The elastic constant C12 and volume per atom of crystals of two elements from calculation

Listed below are the elastic constant C12 and volume per atom of 12 crystals of two elements. All values were calculated with PBEsol in VASP 6.6.1.

```
crystal    structure  C12 (GPa)  volume per atom (Å³)
HgSn2       fluorite       49.1                28.142
Si3Sb4         P-43m       35.6                27.307
AuCl        I4_1/amd       11.1                24.585
SiGe2       I4_1/amd       23.2                21.722
LiMg         WC type       32.5                20.952
Cd3P2          P-3m1       71.3                20.805
Ag3Sn          Fm-3m       99.2                18.329
Au2O           Pn-3m      117.2                17.159
MgRu2    cubic Laves      173.8                15.582
V3Pt           Pm-3n      145.2                13.431
WC       zinc blende      249.5                12.696
AlN             Pa-3       94.5                10.009
```

The elastic constant C12 is highest for WC (249.5 GPa) and lowest for AuCl (11.1 GPa). Where the volume per atom is larger, the elastic constant C12 is mostly lower. Against this tendency, HgSn2 has a larger volume per atom than SiGe2 (28.142 Å³ and 21.722 Å³) and still a higher elastic constant C12 (49.1 GPa and 23.2 GPa).